Crystals of space group P2_1/m: volume per atom and formation energy

Using the unnamed code at the PBEsol level, we calculated the volume per atom and formation energy of 10 crystals of space group P2_1/m. The values are listed below. No calculation was needed for the mean atomic mass, which is obtained from the formula.

```json
[
  {"crystal": "HfTiGe2", "volume per atom (Å³)": 16.772, "formation energy (eV/atom)": -0.69, "mean atomic mass (u)": 92.90},
  {"crystal": "PdPtSi2", "volume per atom (Å³)": 14.719, "formation energy (eV/atom)": -0.69, "mean atomic mass (u)": 89.42},
  {"crystal": "CoPtSiGe", "volume per atom (Å³)": 13.744, "formation energy (eV/atom)": -0.58, "mean atomic mass (u)": 88.68},
  {"crystal": "ZrHfSi2", "volume per atom (Å³)": 16.978, "formation energy (eV/atom)": -0.96, "mean atomic mass (u)": 81.47},
  {"crystal": "Li2Mg2BiAs", "volume per atom (Å³)": 19.885, "formation energy (eV/atom)": -0.53, "mean atomic mass (u)": 57.73},
  {"crystal": "FeCo", "volume per atom (Å³)": 10.923, "formation energy (eV/atom)": 0.02, "mean atomic mass (u)": 57.39},
  {"crystal": "Al6Se7", "volume per atom (Å³)": 20.619, "formation energy (eV/atom)": -0.65, "mean atomic mass (u)": 54.98},
  {"crystal": "Ga6S7", "volume per atom (Å³)": 18.429, "formation energy (eV/atom)": -0.56, "mean atomic mass (u)": 49.44},
  {"crystal": "YAl2N3", "volume per atom (Å³)": 10.611, "formation energy (eV/atom)": -1.32, "mean atomic mass (u)": 30.82},
  {"crystal": "Al6S7", "volume per atom (Å³)": 17.781, "formation energy (eV/atom)": -0.88, "mean atomic mass (u)": 29.72}
]
```

FeCo has the highest formation energy in the table, at 0.02 eV/atom, whereas the lowest formation energy belongs to YAl2N3, at -1.32 eV/atom. Knowing the formation energy of a crystal in this table tells us little about its volume per atom. The mean formation energy is -0.95 eV/atom among the 3 crystals that contain aluminium and -0.57 eV/atom among the remainder.